The values below are calculated, not measured. They give the distance to the site's neighbours and change in volume per atom of 15 point defects in crystals that contain tin, from PET-OMat-S runs in UPET.

| crystal | crystal structure | defect | mean distance to neighbours (Å) | change in volume (%) |
|---|---|---|---|---|
| NiCuAgSn | Pm | 25% In | 2.93 | 3.97 |
| Si5SnN8 | Pm | 12.5% O | 1.70 | 2.74 |
| ZnCdSn2O6 | R3 | Bi-doped, cell of 40 atoms | 2.26 | 1.36 |
| CuAuSnBi | Pmm2 | 25% Pb | 2.99 | 1.34 |
| SiGe5Sn2 | P3m1 | 25% Sb | 2.72 | 1.04 |
| Cu2ZnSnS4 | I-4 | Pd-doped, cell of 32 atoms | 2.40 | 0.91 |
| Cu3Sn | P6_3/mmc | Sb-doped, cell of 24 atoms | 2.80 | 0.54 |
| Si8Ge3Sn | P3m1 | P-doped, cell of 36 atoms | 2.39 | -0.27 |
| ScSn2 | I4_1/amd | 25% Hf | 3.26 | -0.72 |
| Cu2ZnSnSe4 | I-42m | Ge-doped, cell of 32 atoms | 2.48 | -1.40 |
| PtSn2 | fluorite | Ga-doped, cell of 24 atoms | 2.77 | -1.41 |
| Ge3Sn | P6_3mc | 12.5% Al | 2.50 | -1.58 |
| KLiSnN2 | P-4m2 | Ga-doped, cell of 30 atoms | 2.04 | -1.82 |
| Si5Sn | Imm2 | C-doped, cell of 30 atoms | 2.02 | -6.15 |
| Si4Ge7Sn3 | R3m | 14.3% C | 2.28 | -8.12 |

We see no clear link between the distance to the site's neighbours and the change in volume per atom in these data. The change in volume per atom ranges from -8.12 % for Si4Ge7Sn3 with 14.3% C to 3.97 % for NiCuAgSn with 25% In.